Below are 8 crystals of space group P3m1 with their density and lattice parameter a. The values come from calculations with PBE+U, run in SIESTA. The mean atomic mass is fixed by the formula. It is not an output of the calculations. Some of these crystals exist only on paper. Calculations of this kind do not show which ones can be made.

| crystal | mean atomic mass (u) | density (g/cm³) | a (Å) |
|---|---|---|---|
| BaSrVSnO6 | 49 | 5.25 | 5.8059 |
| ZrTi3O8 | 30 | 1.88 | 6.0902 |
| ZrSi3O8 | 25 | 2.05 | 5.4944 |
| ZrHfTiPb3O9 | 72 | 8.46 | 5.8270 |
| BaSrMnSnO6 | 49 | 5.38 | 5.7503 |
| TiSi3O8 | 22 | 1.85 | 5.4444 |
| TiSi2SnO8 | 29 | 2.16 | 5.7466 |
| Hf2TiPb3O9 | 78 | 9.22 | 5.8140 |

Where the mean atomic mass is higher, the lattice parameter a is mostly larger as well. One exception is Hf2TiPb3O9 against ZrTi3O8. Hf2TiPb3O9 has the higher mean atomic mass (78 u against 30 u), but its lattice parameter a is smaller: 5.8140 Å against 6.0902 Å. Of these crystals, ZrTi3O8 has the largest lattice parameter a, at 6.0902 Å. TiSi3O8 has the smallest lattice parameter a, at 5.4444 Å.